We computed the band gaps of 11 crystals that contain oxygen with MVS in VASP. The values are listed below. Before these calculations, the structures were relaxed with a different method, r2SCAN. The column with the mean atomic mass contains no calculated values. These follow from the formula of each crystal.

```
crystal,structure,mean atomic mass (u),band gap (eV)
WSiO4,I4_1md,46.0,1.4
Al2O3,R-3c,20.4,7.5
Y2TaP3O,Immm,66.8,0.0
Y2TaAs3O,Immm,85.6,0.0
AlCdNO,Pmc2_1,42.3,1.4
PbO,rock salt,111.6,0.0
MgO,rock salt,20.2,6.0
CaO,rock salt,28.0,4.4
SrPb3O4,Pm-3m,96.7,0.0
MgCdO2,I-42d,42.2,1.9
SrO,rock salt,51.8,3.9
```

- In most cases, a higher mean atomic mass goes together with a smaller band gap.
- The trend does not hold for SrO and AlCdNO. Although SrO has the higher mean atomic mass of the two (51.8 u against 42.3 u), its band gap is larger than that of AlCdNO (3.9 eV against 1.4 eV).
- The band gap decreases at each step of the series MgO 6.0 eV, CaO 4.4 eV, SrO 3.9 eV, in which one element moves down its group while the rest stays the same.